### Crystals that contain indium, volumes per atom

For 9 crystals that contain indium I computed the volumes per atom using MACE-MPA-0+D3(BJ) as implemented in MACE 0.3.16. The values are collected below. The column with mean atomic mass is taken from the formula, not from any calculation.

| crystal | structure | mean atomic mass (u) | volume per atom (Å³) |
|---|---|---|---|
| InSe | R-3m | 96.90 | 30.349 |
| GaInS3 | R3c | 56.14 | 20.048 |
| In2SeS | Pm | 85.17 | 28.582 |
| InAlN2 | I-42d | 42.45 | 12.634 |
| Ga2In2SbP3 | Cmm2 | 72.97 | 25.001 |
| Ba2In2O5 | Ima2 | 64.92 | 17.416 |
| Al2In3N5 | I-4m2 | 46.85 | 13.334 |
| In2PI | R3m | 96.88 | 33.028 |
| Al3InAs4 | P-43m | 61.93 | 24.039 |

In this set the volume per atom is smallest for InAlN2 (12.634 Å³) and largest for In2PI (33.028 Å³). I see the mean atomic mass and the volume per atom rising together in most cases: a crystal with a higher mean atomic mass usually has a larger volume per atom. InSe does not fit this: its mean atomic mass is higher than that of In2PI (96.90 u against 96.88 u), yet its volume per atom is smaller (30.349 Å³ against 33.028 Å³). For the 3 entries that contain aluminium, the mean volume per atom comes to 16.669 Å³, compared with 25.737 Å³ for all others.